Longitudinal speed of sound, transverse speed of sound and elastic constant C13 of crystals of space group I4/mmm

This covers 8 crystals of space group I4/mmm. For each one the table gives longitudinal speed of sound, transverse speed of sound and elastic constant C13, calculated with EAM in LAMMPS.

```
crystal   longitudinal speed of sound (km/s)  transverse speed of sound (km/s)  C13 (GPa)
TaW2                                   4.787                             2.555        193
Fe2PdPt                                4.516                             2.055        179
TaNi3                                  5.172                             2.632        170
Fe3Pd4Pt                               4.706                             2.262        160
AlPd7                                  4.620                             2.050        151
FeCo4Ni4                               5.473                             2.788        149
Co2Cu                                  5.166                             2.638        131
CoCu2                                  4.793                             2.523        106
```

Longitudinal speed of sound and transverse speed of sound tend to go together. Where the longitudinal speed of sound is higher, the transverse speed of sound is usually higher too. Compare TaNi3 with Co2Cu. TaNi3 has a higher longitudinal speed of sound (5.172 km/s against 5.166 km/s). Its transverse speed of sound, though, is lower: 2.632 km/s against 2.638 km/s. For longitudinal speed of sound, FeCo4Ni4 is at the top with 5.473 km/s. Fe2PdPt is at the bottom with 4.516 km/s. Of these crystals, 3 contain palladium. Their mean longitudinal speed of sound is 4.614 km/s, against 5.078 km/s for the rest.